# Density and Debye temperature for a set of crystals that contain tellurium

Calculations with PET-OMat-S+D3(BJ) in UPET 0.3.1 provided the density and Debye temperature of 17 crystals that contain tellurium, which are summarized in the table below.

```
crystal             density (g/cm³)  elastic Debye temperature (K)
Mg3Cd3Te4S2 (Pm)               4.52                            182
Sb4Te5Se (Cm)                  6.48                            177
Cd4Te2SeS (P-42m)              5.52                            163
Cd4TeS3 (P-4m2)                5.11                            183
Zn4Te3S (Cm)                   5.42                            232
Al2CuAgTe4 (I-42m)             5.38                            194
MgZn2Te2Se (I-4m2)             4.88                            214
CdCu2SiTe4 (Aem2)              5.89                            205
MgZn2Cd2Te5 (R3m)              5.33                            174
ZnTe (wurtzite)                5.68                            208
In2CuAsTe2 (I-4m2)             5.87                            199
MgMnTe2 (Pmn2_1)               4.37                            160
Cd4HgTeSe4 (Cm)                6.06                            159
Mg3ZnTeSe3 (P1)                3.92                            222
Mg5PbTe2Se4 (Cm)               4.26                            167
CaYScTe2Se2 (P2/m)             4.88                            256
MgCd2Te3 (I-4m2)               5.13                            151
```

The density ranges from 3.92 g/cm³ for Mg3ZnTeSe3 to 6.48 g/cm³ for Sb4Te5Se. Comparing the density with the Debye temperature across the table reveals no consistent pattern. Crystals that contain magnesium, of which there are 7, show a mean density of 4.63 g/cm³, while the other crystals average 5.63 g/cm³.